# Table of maximum atomic spin moment, maximum gap near the Fermi level and substitution energy: point defects in crystals that contain oxygen

Values: maximum atomic spin moment, maximum gap near the Fermi level and substitution energy of 11 point defects in crystals that contain oxygen, obtained from PBE calculations run in the unnamed plane-wave code.

| crystal | crystal structure | defect | max. spin moment of an atom (μB) | max. gap near the Fermi level (eV) | substitution energy (eV) |
|---|---|---|---|---|---|
| Li2GeO3 | Cmc2_1 | Al-doped, cell of 36 atoms | 0.308 | 3.47 | -0.84 |
| TiO2 | P3_121 | F-doped, cell of 27 atoms | 0.165 | 3.33 | 0.69 |
| Ba2NaCu2AgO4 | P-1 | Pd-doped, cell of 30 atoms | 0.447 | 1.46 | 0.98 |
| Mg3ZnO4 | P2/m | Cu-doped, cell of 32 atoms | 0.586 | 1.36 | 2.02 |
| ZrHfTi2O8 | Pmm2 | V-doped, cell of 24 atoms | 0.738 | 1.48 | 2.47 |
| SiO2 | P1 | Ga-doped, cell of 24 atoms | 0.198 | 5.13 | 5.56 |
| V2MoO8 | – | Sn-doped, sheet, cell of 33 atoms | 0.805 | 0.92 | 5.65 |
| BaSrTi2O6 | P4mm | Fe-doped, cell of 30 atoms | 2.886 | 0.53 | 6.37 |
| BaTiO3 | P6_3/mmc | Fe-doped, cell of 30 atoms | 3.113 | 0.67 | 6.48 |
| Ba2TiSnO6 | Fm-3m | Fe-doped, cell of 40 atoms | 3.061 | 0.65 | 6.69 |
| Zr2HfTiO8 | Pm | Cu-doped, cell of 48 atoms | 0.473 | 2.10 | 9.05 |

- The substitution energy ranges from -0.84 eV for Al-doped Li2GeO3 to 9.05 eV for Cu-doped Zr2HfTiO8.
- In most pairs of crystals, the one with the higher substitution energy also has the larger maximum atomic spin moment.
- The trend fails for Cu-doped Zr2HfTiO8 against Sn-doped V2MoO8. With the higher substitution energy (9.05 eV against 5.65 eV), Cu-doped Zr2HfTiO8 has the smaller maximum atomic spin moment (0.473 μB against 0.805 μB).
- The same holds for Ga-doped SiO2 relative to Pd-doped Ba2NaCu2AgO4: with 5.56 eV against 0.98 eV, Ga-doped SiO2 has the higher substitution energy, and its maximum atomic spin moment is nevertheless smaller, at 0.198 μB against 0.447 μB.

All defects are neutral. Energies refer to exchange of atoms with the pure elements.